**Worked example: volume per atom and density of crystals that contain gallium**

In this example, 18 crystals that contain gallium are compared. Their volume per atom and density were calculated with PBE, using Quantum ESPRESSO 7.5. Unlike the other values, the mean atomic mass is not a calculated result. It is taken from the formula.

```
crystal      structure  volume per atom (Å³)  density (g/cm³)  mean atomic mass (u)
Sc3GaN4             Pm                13.029             4.15                 32.58
GaAlSb2            R3m                29.985             4.71                 85.06
GaSi             I-4m2                17.189             4.72                 48.90
Ga5Sb3As2          R3m                27.510             5.21                 86.37
LiGaO2          P4/mmm                 8.654             5.21                 27.17
AlGaInAs3         Imm2                25.505             4.73                 72.72
Al2Ga3N5         I-4m2                11.327             4.88                 33.32
LiGa             Fd-3m                15.332             4.15                 38.33
ScGaN2            C2/m                10.700             5.54                 35.67
GaGe3            Fm-3m                19.250             6.20                 71.90
Ga2In2Sb3P         R3m                30.671             5.18                 95.67
La3Mg3GaTl2        P-6                27.811             6.42                107.57
TaGaO4          Pmc2_1                12.629             6.90                 52.44
VGaC2             P3m1                12.300             4.88                 36.17
MnGa2O4         spinel                11.107             5.52                 36.91
AlGa2Sb3          P3m1                30.014             4.90                 88.62
Al2GaInSb4       I-42m                31.423             4.79                 90.69
GaIn2Sb3        Cmc2_1                34.065             5.40                110.77
```

The volume per atom ranges from 8.654 Å³ for LiGaO2 to 34.065 Å³ for GaIn2Sb3. As a rule, crystals with a higher mean atomic mass are seen to have a larger volume per atom as well, although there are exceptions.

The trend does not hold everywhere. Compared with Sc3GaN4, MnGa2O4 has a higher mean atomic mass (36.91 u against 32.58 u), but its volume per atom is smaller (11.107 Å³ against 13.029 Å³). The 6 crystals that contain antimony have a mean volume per atom of 30.611 Å³. For the others, a mean of 15.403 Å³ is found.